For each of 10 point defects in crystals that contain bismuth, the table records the substitution energy, change in volume per atom and distance to the site's neighbours as calculated with LDA in CP2K 2026.2.

```json
[
  {"crystal": "Bi2Sb4Te9", "crystal structure": "P-1", "defect": "I-doped, cell of 30 atoms", "substitution energy (eV)": -0.387, "change in volume (%)": 0.76, "mean distance to neighbours (Å)": 3.2167},
  {"crystal": "AlGaBiAs", "crystal structure": "R3m", "defect": "Cd-doped, cell of 28 atoms", "substitution energy (eV)": 0.589, "change in volume (%)": 0.68, "mean distance to neighbours (Å)": 2.7065},
  {"crystal": "Bi4Se3", "crystal structure": "R-3m", "defect": "Cl-doped, cell of 28 atoms", "substitution energy (eV)": -0.383, "change in volume (%)": 0.42, "mean distance to neighbours (Å)": 2.9315},
  {"crystal": "SnBiSbSe4", "crystal structure": "R3m", "defect": "Cl-doped, cell of 28 atoms", "substitution energy (eV)": -0.340, "change in volume (%)": 0.33, "mean distance to neighbours (Å)": 3.0563},
  {"crystal": "GeBiSbTe4", "crystal structure": "R3m", "defect": "Ga-doped, cell of 28 atoms", "substitution energy (eV)": -0.218, "change in volume (%)": -0.52, "mean distance to neighbours (Å)": 2.8053},
  {"crystal": "Al3BiSbAs", "crystal structure": "P3m1", "defect": "Zn-doped, cell of 24 atoms", "substitution energy (eV)": 0.629, "change in volume (%)": -0.80, "mean distance to neighbours (Å)": 2.5370},
  {"crystal": "Bi2Te3", "crystal structure": "R-3m", "defect": "Se-doped, cell of 35 atoms", "substitution energy (eV)": -0.183, "change in volume (%)": -0.83, "mean distance to neighbours (Å)": 3.1223},
  {"crystal": "Bi3Se4", "crystal structure": "R-3m", "defect": "P-doped, cell of 28 atoms", "substitution energy (eV)": 0.481, "change in volume (%)": -0.91, "mean distance to neighbours (Å)": 2.9346},
  {"crystal": "BiSb5Te6Se3", "crystal structure": "Cm", "defect": "Cd-doped, cell of 30 atoms", "substitution energy (eV)": 0.027, "change in volume (%)": -1.07, "mean distance to neighbours (Å)": 2.9276},
  {"crystal": "BiSeI", "crystal structure": "Pnma", "defect": "S-doped, cell of 24 atoms", "substitution energy (eV)": 2.077, "change in volume (%)": -1.42, "mean distance to neighbours (Å)": 2.7447}
]
```

Crystals with a higher substitution energy tend to have a smaller distance to the site's neighbours, although the relation is not strict. The tendency does not hold for Se-doped Bi2Te3 and Cl-doped Bi4Se3. With a substitution energy of -0.183 eV, Se-doped Bi2Te3 exceeds Cl-doped Bi4Se3 (-0.383 eV), while its distance to the site's neighbours of 3.1223 Å is larger than the 2.9315 Å of Cl-doped Bi4Se3. Among the entries, 4 crystals contain tellurium. Their mean substitution energy is -0.190 eV, while that of the others is 0.509 eV.

The defects are neutral, and their energies are for atoms exchanged with the pure elements.